Notes on crystals that contain antimony: volume per atom, band gap and formation energy

The table lists 8 crystals that contain antimony with their volume per atom, band gap and formation energy. All values were calculated with r2SCAN in the unnamed plane-wave code.

```
crystal	structure	volume per atom (Å³)	band gap (eV)	formation energy (eV/atom)
Ga2In2Sb3N	R3m	27.56	0.00	0.15
NaScBi2Sb2	Amm2	28.10	0.00	-0.36
BaSrCd4Sb4	P2/m	31.80	0.27	-0.67
MgGeSb2	I-42d	31.43	0.69	-0.14
Cu4BiSb3S8	Pm	21.20	0.90	-0.35
Al3GaSb2AsP	Pm	25.22	1.08	-0.40
Al2GaSbAsP	P1	23.91	1.47	-0.47
Ca2GaSbO6	P4/mmm	11.82	2.05	-2.37
```

Crystals with a larger band gap tend to have a smaller volume per atom. The rule is not strict. Compare MgGeSb2 and Ga2In2Sb3N. The band gap of MgGeSb2 is larger, at 0.69 eV against 0.00 eV. Yet its volume per atom is larger: 31.43 Å³ against 27.56 Å³. We may divide the table into two groups. The 4 crystals that contain gallium have a mean band gap of 1.15 eV. The others have one of 0.46 eV.